### Computed maximum atomic spin moment and gap between filled and empty levels, point defects in crystals that contain oxygen

Calculations with PBEsol in Quantum ESPRESSO gave the maximum atomic spin moment and gap between filled and empty levels shown below for 9 point defects in crystals that contain oxygen. Before these calculations, all structures had been relaxed with PBE.

| crystal | crystal structure | defect | max. spin moment of an atom (μB) | gap between filled and empty levels (eV) |
|---|---|---|---|---|
| GaCuO2 | P6_3/mmc | 25% Zn | 0.24 | 0.000 |
| MoBr2O2 | – | 25% Cl, sheet | 0.25 | 0.111 |
| Si2N2O | Cmc2_1 | 25% Bi | 0.21 | 0.043 |
| In2O3 | Ia-3 | In vacancy (site 2 of 2), cell of 39 atoms | 0.29 | 0.000 |
| YNbO4 | P2_1 | Cu interstitial, cell of 25 atoms | 0.16 | 0.000 |
| LiNbGeO5 | Pnma | Li-on-Nb antisite, cell of 32 atoms | 1.08 | 0.000 |
| Al2O3 | C2/m | Zr-doped, cell of 30 atoms | 0.26 | 0.283 |
| SiO2 | I-42d | Ag-doped, cell of 24 atoms | 0.75 | 0.392 |
| LiTaO3 | R-3 | Li interstitial, cell of 41 atoms | 0.09 | 0.015 |

The gap between filled and empty levels does not follow the maximum atomic spin moment in any clear way here. The extremes of maximum atomic spin moment are 1.08 μB for the Li-on-Nb antisite in LiNbGeO5 and 0.09 μB for the Li interstitial in LiTaO3.